Computed band gaps for crystals of space group P2_1/c

With LDA in GPAW, the band gaps were calculated for 11 crystals of space group P2_1/c. The table collects the results. All structures were first relaxed with r2SCAN, and these relaxed structures were used here. The mean atomic mass is not a result of the calculations. It follows directly from the chemical formula.

| crystal | mean atomic mass (u) | band gap (eV) |
|---|---|---|
| HfGeO4 | 52.5 | 2.5 |
| ZrSe2 | 83.1 | 0.3 |
| FeAsSe | 69.9 | 0.4 |
| HfO2 | 70.2 | 3.9 |
| NaCO2 | 16.7 | 3.2 |
| Li2SO4 | 15.7 | 6.1 |
| RhBi2 | 173.6 | 0.0 |
| TaAsO | 90.6 | 0.0 |
| TiO2 | 26.6 | 2.1 |
| Bi2O3 | 93.2 | 2.2 |
| ZrO2 | 41.1 | 3.5 |

As a tendency, mean atomic mass drops as band gap grows. Entries with a larger band gap generally show a lower mean atomic mass. For HfO2 and TiO2 the tendency is reversed: band gap 3.9 eV against 2.1 eV, mean atomic mass 70.2 u against 26.6 u, so HfO2 has the larger band gap but the higher mean atomic mass. Bi2O3 and ZrSe2 form a further exception. The band gap of Bi2O3, 2.2 eV, is larger than the 0.3 eV of ZrSe2, whereas the mean atomic mass of Bi2O3, 93.2 u, is higher than the 83.1 u of ZrSe2.